### Table of maximum shift of a host atom and outward shift of the neighbours for carbon vacancies in crystals that contain carbon

I calculated the maximum shift of a host atom and outward shift of the neighbours of 14 carbon vacancies in crystals that contain carbon with MACE-MPA-0, using MACE, and collected the results in the following table.

| crystal | crystal structure | defect | max. shift of a host atom (Å) | mean outward shift of neighbours (Å) |
|---|---|---|---|---|
| C | I4_1/amd | C vacancy, −1% biaxial strain in the (001) plane, cell of 31 atoms | 0.155 | 0.16 |
| TiVC2 | P4/mmm | C vacancy (next to 4 Ti and 2 V), cell of 31 atoms | 0.156 | 0.10 |
| Hf7TiC4N4 | Pmm2 | C vacancy (next to 4 Hf and 2 Ti), cell of 31 atoms | 0.180 | 0.10 |
| HfC | rock salt | C vacancy, cell of 31 atoms | 0.098 | 0.10 |
| Ti3NbC4 | R-3m | C vacancy (next to 3 Nb and 3 Ti), cell of 31 atoms | 0.089 | 0.08 |
| ZrTa3C4 | P2_1/m | C vacancy (next to 5 Ta and 1 Zr), cell of 31 atoms | 0.071 | 0.05 |
| TaNb2C3 | P2/m | C vacancy (site 3 of 4), cell of 23 atoms | 0.053 | 0.05 |
| Ti7TaC4 | R3m | C vacancy (next to 6 Ti), cell of 23 atoms | 0.052 | 0.03 |
| Nb2C | Pnma | C vacancy, cell of 23 atoms | 0.045 | 0.01 |
| NbWCN | Pmm2 | C vacancy, cell of 31 atoms | 0.048 | 0.00 |
| TaNbCN | R3m | C vacancy, cell of 27 atoms | 0.078 | -0.02 |
| Si3SnC4 | P-43m | C vacancy, cell of 31 atoms | 0.495 | -0.06 |
| Si5SnC6 | P31m | C vacancy (site 2 of 3), cell of 35 atoms | 0.276 | -0.07 |
| Si9SnC2 | Cm | C vacancy (next to 4 Si), cell of 35 atoms | 1.645 | -0.23 |

At the top end, the outward shift of the neighbours of the C vacancy in C was 0.16 Å. At the bottom end was the C vacancy in Si9SnC2, with an outward shift of the neighbours of -0.23 Å. Across the table, the outward shift of the neighbours did not follow the maximum shift of a host atom in any clear way. Splitting the table into the 3 crystals that contain silicon and the rest gave a mean outward shift of the neighbours of -0.12 Å for the first group and 0.06 Å for the second.